Calculated density of states near the Fermi level and work function of films with (001) faces

For 19 films with (001) faces, the table gives the density of states near the Fermi level and work function as calculated with PBEsol in GPAW 26.7.0. The calculations use structures previously relaxed with PBE.

```
crystal	crystal structure	film	DOS within 0.2 eV of the Fermi level (states/eV per atom)	work function (eV)
Co(001)	Fd-3m	6.0 Å	1.4	3.492
TiSi2(001)	–	9 Å, Ti at the surface	0.8	3.724
Zr3Nb2C5(001)	–	12 Å, Nb at the surface	0.2	3.910
ZrTe(001)	Pnma	7.0 Å	0.8	3.926
HfC(001)	rock salt	7.0 Å	0.2	3.976
TiSiGe(001)	C2/c	10.9 Å	0.7	4.009
Al6Co(001)	C2/m	12.7 Å	0.4	4.032
YBi(001)	rock salt	15.8 Å	0.1	4.055
TiTaSi4(001)	–	9 Å, Ta at the surface	0.7	4.255
Ta2Fe(001)	–	10 Å, Fe at the surface	1.6	4.337
Ta3Si5Ge(001)	C2	6.6 Å	0.7	4.343
HfTa2C3(001)	Immm	4.8 Å	0.7	4.370
Ni4Si2GeSn(001)	–	12 Å, Sn at the surface	0.4	4.384
Ta2NbGe6(001)	C222	20.4 Å	0.6	4.466
AlCo(001)	P2_13	9.2 Å	1.2	4.591
Cu2Ru(001)	I4/mmm	5.8 Å	0.9	4.772
Cu(001)	fcc	3.6 Å	0.3	4.775
TaMoO4(001)	P2_1/c	5.0 Å	0.5	5.275
Pt(001)	fcc	15.9 Å	2.0	5.757
```

No clear relation between density of states near the Fermi level and work function appears in these data.